Below are 10 crystals of two elements. The columns give their elastic constant C12 and density. These values come from EAM calculations in LAMMPS 22 Jul 2025.

```
crystal	C12 (GPa)	density (g/cm³)
Pd3Pt (Cu3Au type)	215	14.6
TaW3 (R-3m)	193	18.7
FePt3 (Cu3Au type)	239	19.1
NiMo3 (Fm-3m)	133	9.7
Al5Co (R-3c)	105	3.7
NiAu7 (Fm-3m)	157	18.3
TaPt4 (I4/m)	201	20.4
Fe2Pd3 (R-3m)	135	10.4
Zr2Ti3 (R-3m)	84	5.5
Co2Cu (CdI2 type)	111	8.8
```

Crystals with a higher density mostly have a higher elastic constant C12 as well. This is a tendency, not a strict rule. TaW3 and Pd3Pt go against this tendency. TaW3 has the higher density, 18.7 g/cm³ against 14.6 g/cm³. Yet its elastic constant C12 is lower, 193 GPa against 215 GPa.